This table records the calculated net spin moment per atom, degree of spin polarisation near the Fermi level and density of states near the Fermi level for 15 crystals that contain manganese. All calculations were done with r2SCAN in the unnamed plane-wave code. All structures used here had first been relaxed with PBEsol.

| crystal | net moment per atom (μB) | degree of spin polarisation (%) | DOS within 0.2 eV of the Fermi level (states/eV per atom) |
|---|---|---|---|
| MnReGe2 (P2_1) | 0.73 | 1.9 | 0.52 |
| MnCoSeC (Pmn2_1) | 0.50 | 55.1 | 0.38 |
| Ba2MnCrO6 (P4/mmm) | 0.50 | 100.0 | 0.37 |
| MnNiB2P2 (Pm) | 0.40 | 19.0 | 0.23 |
| MnCoNi6 (R-3m) | 1.17 | 73.2 | 1.07 |
| MnCuF4 (Cmmm) | 0.67 | 100.0 | 0.33 |
| Mn3Co2PtSb3 (P3m1) | 1.16 | 57.8 | 0.46 |
| Mn2CoRhGe2 (P-6m2) | 1.35 | 19.5 | 0.53 |
| Mn2IrGe (F-43m) | 1.77 | 56.2 | 1.06 |
| BaMn2P2 (I4/mmm) | 0.67 | 18.9 | 0.51 |
| MnCoIr (Imma) | 2.08 | 24.2 | 0.81 |
| MnNi2Sn (Heusler) | 1.10 | 24.1 | 0.51 |
| NaMnP (P4/nmm) | 0.66 | 18.0 | 0.61 |
| Mn2CoIrGe2 (P-6m2) | 1.34 | 26.0 | 0.51 |
| VMnO4 (Cmmm) | 0.67 | 98.4 | 0.25 |

The highest density of states near the Fermi level in the table was found for MnCoNi6 (1.07 states/eV per atom), the lowest density of states near the Fermi level for MnNiB2P2 (0.23 states/eV per atom). Across the table, the density of states near the Fermi level was generally higher for crystals whose net spin moment per atom was larger. Mn3Co2PtSb3 did not follow this tendency. Its net spin moment per atom was larger than that of NaMnP (1.16 μB against 0.66 μB), yet its density of states near the Fermi level was lower, at 0.46 states/eV per atom against 0.61 states/eV per atom.